**Calculated values: density and mean nearest-neighbour distance of crystals that contain potassium**

Below are 12 crystals that contain potassium with their density and mean nearest-neighbour distance. The values come from calculations with PET-OMat-S, run in UPET.

| crystal | density (g/cm³) | mean nearest-neighbour distance (Å) |
|---|---|---|
| K2S (antifluorite) | 1.757 | 3.235 |
| KRuO4 (I4_1/a) | 3.129 | 1.928 |
| K2TaVO6 (P4mm) | 4.508 | 2.033 |
| KPd2O3 (R-3m) | 4.789 | 2.158 |
| KTi2TaO6 (P4mm) | 4.791 | 1.996 |
| KGe2BiP4 (I-4) | 4.281 | 2.485 |
| K4MnZnTe4 (I222) | 3.522 | 3.067 |
| KLaZrTiO6 (P2/m) | 5.166 | 2.135 |
| KPb2 (cubic Laves) | 6.832 | 3.585 |
| KLi6Sc (R-3m) | 0.943 | 3.003 |
| K3CrAgSeO8 (P3m1) | 3.370 | 1.946 |
| KInSe2 (I-42d) | 3.739 | 2.794 |

The density and the mean nearest-neighbour distance show no clear relation here. Not all of these crystals may be possible to make. The calculations do not show this. Some are known only on paper.